For 9 crystals with the wurtzite structure, we calculated the Poisson's ratio and lattice parameter a with r2SCAN+D3(BJ), using GPAW 26.7.0. The results are collected in the table below.

```
crystal  Poisson's ratio  a (Å)
BP                  0.12   3.18
GaP                 0.25   3.85
AlP                 0.27   3.85
ZnSe                0.31   3.97
GaAs                0.25   3.98
AlAs                0.27   3.99
CdS                 0.38   4.14
InP                 0.29   4.14
CdSe                0.38   4.31
```

The series BP 0.12, AlP 0.27, GaP 0.25, InP 0.29 replaces one element by the next member of its group, and the Poisson's ratio goes up and down along the way. The Poisson's ratio and the lattice parameter a broadly follow each other in this table: where one is higher, the other is mostly larger.

Against the tendency, the lattice parameter a of AlP is smaller than that of GaAs (3.85 Å against 3.98 Å), even though AlP has the higher Poisson's ratio (0.27 against 0.25). Splitting the table helps here: 4 crystals contain phosphorus, with a mean Poisson's ratio of 0.23, while the other crystals average 0.32.